Below are the mean nearest-neighbour distance and density of 10 crystals of space group Pmn2_1, obtained from PBE calculations in CP2K 2026.2.

\begin{tabular}{lrr}
\hline
crystal & mean nearest-neighbour distance (Å) & density (g/cm³) \\
\hline
PbSO4 & 1.6714 & 5.301 \\
SnSiO4 & 1.8756 & 5.651 \\
GaAlN2 & 1.9148 & 4.610 \\
FeCoB2 & 1.9602 & 7.188 \\
CoCuSi2 & 2.2938 & 5.893 \\
NiPtSi2 & 2.3694 & 9.246 \\
CoCuGe2 & 2.3868 & 7.745 \\
TaNiSi2 & 2.4320 & 9.183 \\
Ti2Ni2SiSn & 2.4351 & 6.563 \\
CoCuSn2 & 2.6239 & 8.411 \\
\hline
\end{tabular}

Among these crystals, the density is highest for NiPtSi2 (9.246 g/cm³) and lowest for GaAlN2 (4.610 g/cm³). Ordered by mean nearest-neighbour distance, the crystals fall roughly into the same order of density. Compared with NiPtSi2, Ti2Ni2SiSn has a larger mean nearest-neighbour distance (2.4351 Å against 2.3694 Å) but a lower density (6.563 g/cm³ against 9.246 g/cm³), contrary to the trend.